Crystals of space group Pm: effective electron mass and band gap

For this table we took 11 crystals of space group Pm and ran r2SCAN calculations in the unnamed plane-wave code to get their effective electron mass and band gap. The geometries came from an earlier relaxation with PBE. Unlike the other columns, the mean atomic mass needed no calculation, since the formula fixed it.

```
crystal,electron mass (mₑ),mean atomic mass (u),band gap (eV)
BaZnSeO,0.429,74.4,1.3
BaMgSeO,0.454,64.2,2.4
HfGeSn4N8,0.178,59.9,0.8
Hg5PbS6,0.227,116.9,0.5
ScAl2InCd2O8,0.337,40.5,2.0
BaCdSeO,0.317,86.2,0.7
ScAl2InN4,0.267,33.7,2.5
BaSrTi2O6,0.913,41.7,2.7
Ge5SnN8,0.207,42.4,1.7
ZrSi4GeN8,0.757,27.7,3.1
HfGe5N8,0.252,46.7,1.9
```

Looking down the effective electron mass column, BaSrTi2O6 came out on top with 0.913 mₑ, while HfGeSn4N8 was at the other end with 0.178 mₑ. On the whole, effective electron mass and band gap moved together here. Where the effective electron mass was larger, the band gap was mostly larger. One exception was BaZnSeO against ScAl2InN4. BaZnSeO had the larger effective electron mass (0.429 mₑ against 0.267 mₑ), yet its band gap was smaller, 1.3 eV against 2.5 eV. Among the 4 crystals that contain barium, the average effective electron mass was 0.528 mₑ, against 0.318 mₑ among all the others.